Crystals that contain silicon, calculated minimum direct gaps

I calculated the minimum direct gaps for 9 crystals that contain silicon with HSE06@PBE, using GPAW, and list the results below. All structures used here had first been relaxed with PBEsol. The mean atomic mass column comes from the formula alone, not from the calculations.

| crystal | mean atomic mass (u) | minimum direct gap (eV) |
|---|---|---|
| ZrSiO4 (Imm2) | 30.55 | 6.47 |
| Na2ZnSiO4 (C222_1) | 25.43 | 5.15 |
| Ba3NbGa3Si2O14 (P321) | 43.23 | 5.66 |
| Si5Sn3 (Cm) | 62.07 | 0.74 |
| SiSn (R-3m) | 73.40 | 0.95 |
| BaSiN2 (Cmce) | 48.36 | 4.32 |
| BaSiO3 (Amm2) | 42.68 | 5.29 |
| SiO2 (P4_32_12) | 20.03 | 7.41 |
| HfSi4C5 (I-4) | 35.09 | 2.73 |

The minimum direct gap ranges from 0.74 eV for Si5Sn3 to 7.41 eV for SiO2. On the whole, the minimum direct gap falls as the mean atomic mass rises, though not for every pair. Ba3NbGa3Si2O14 goes against this. Its mean atomic mass is higher than that of Na2ZnSiO4 (43.23 u against 25.43 u), yet its minimum direct gap is larger (5.66 eV against 5.15 eV). The 5 crystals that contain oxygen have a mean minimum direct gap of 6.00 eV, against 2.19 eV for the others.